Results for films with (11-20) faces: band gap and electron affinity

The following table holds calculated band gap and electron affinity for 6 films with (11-20) faces. The calculations used PBEsol+D3 and were run in SIESTA. The structures entering these calculations are those obtained earlier by relaxation with r2SCAN.

```
crystal,crystal structure,film,band gap (eV),electron affinity (eV)
KBrO3(11-20),R3m,11.8 Å,4.012,2.41
Zn3Hg2SeS4(11-20),R3m,4.0 Å,2.319,3.58
Mg2Cd3Te5(11-20),R3m,6.9 Å,1.970,3.49
In2AsP(11-20),R3m,4.2 Å,1.771,3.48
GaInAs2(11-20),R3m,8.3 Å,1.152,3.77
MgCdAsCl(11-20),P3m1,6.6 Å,0.667,4.34
```

- No crystal here exceeds MgCdAsCl(11-20) in electron affinity, and none falls below KBrO3(11-20).
- On the whole, a larger electron affinity goes with a smaller band gap.
- Compare Zn3Hg2SeS4(11-20) and In2AsP(11-20): the first has the larger electron affinity, 3.58 eV against 3.48 eV, but its band gap is larger, 2.319 eV against 1.771 eV.
- Among the crystals, 3 contain arsenic. Their electron affinities average 3.86 eV, those of the others 3.16 eV.